For this exercise we took 13 films with (10-10) faces that contain molybdenum and calculated their surface energy and mean nearest-neighbour distance with PET-OMAD-S, using UPET. The results are in the table.

| crystal | crystal structure | film | surface energy (J/m²) | mean nearest-neighbour distance (Å) |
|---|---|---|---|---|
| MoSiC2(10-10) | P6_3mc | 8.0 Å | 1.72 | 1.87 |
| MoB2(10-10) | P6_3/mmc | 10.1 Å | 3.09 | 1.90 |
| VMoC2(10-10) | R-3m | 4.3 Å | 3.14 | 1.96 |
| VMoN2(10-10) | P-3m1 | 4.8 Å | 2.00 | 2.00 |
| TiMoN2(10-10) | P-3m1 | 4.9 Å | 1.79 | 2.03 |
| ZrMo2N3(10-10) | P6_322 | 4.3 Å | 2.32 | 2.06 |
| Mo2C(10-10) | P-31m | 13.5 Å | 3.33 | 2.07 |
| TaMo3N4(10-10) | P-3m1 | 4.9 Å | 1.37 | 2.07 |
| WMoN2(10-10) | P-3m1 | 4.9 Å | 1.84 | 2.09 |
| MoN(10-10) | P6_3/mmc | 9.8 Å | 1.81 | 2.11 |
| TaMoN2(10-10) | P-3m1 | 10.0 Å | 1.94 | 2.13 |
| WMoSi2(10-10) | P-3m1 | 10.7 Å | 2.29 | 2.46 |
| W2Mo(10-10) | CdI2 type | 15.4 Å | 3.61 | 2.64 |

Looking down the surface energy column, we found the largest value for W2Mo(10-10) (3.61 J/m²) and the smallest for TaMo3N4(10-10) (1.37 J/m²). In this set of crystals, the mean nearest-neighbour distance told us little about the surface energy. We saw no clear pattern between them.

The 7 crystals that contain nitrogen had a mean surface energy of 1.87 J/m². For the other crystals the mean was 2.86 J/m². Mo2C(10-10) and WMoN2(10-10) had nearly the same mean nearest-neighbour distance (2.07 Å and 2.09 Å), but their surface energy differed clearly: 3.33 J/m² against 1.84 J/m².